Calculations with PET-OMat-S in UPET 0.3.1 give the mean nearest-neighbour distance and formation energy for the 7 crystals of space group P4/mmm that contain tungsten in the table below.

```
crystal  mean nearest-neighbour distance (Å)  formation energy (eV/atom)
NbAl6W                                2.7160                     -0.2811
TiRh2W                                2.7343                     -0.4050
ZrWN2                                 2.2322                     -0.7952
HfWN2                                 2.2173                     -0.8085
TiWN2                                 2.1484                     -0.7955
TiRu2W                                2.6511                     -0.2705
PtW2Ge5                               2.7772                      0.4519
```

Of all the crystals in the table, PtW2Ge5 has the highest formation energy, 0.4519 eV/atom, and HfWN2 the lowest, -0.8085 eV/atom. In most of the table, the formation energy grows with the mean nearest-neighbour distance, so that a larger mean nearest-neighbour distance tends to come with a higher formation energy. TiRh2W and TiRu2W go against the tendency. Although the mean nearest-neighbour distance of TiRh2W is larger (2.7343 Å versus 2.6511 Å), its formation energy is lower than that of TiRu2W (-0.4050 eV/atom versus -0.2705 eV/atom). Consider the series TiWN2 -0.7955 eV/atom, ZrWN2 -0.7952 eV/atom, HfWN2 -0.8085 eV/atom. One element moves down its group, yet the formation energy does not change in a single direction. If we take the 3 crystals that contain nitrogen, their formation energy averages -0.7997 eV/atom. For the rest of the table the average is -0.1262 eV/atom.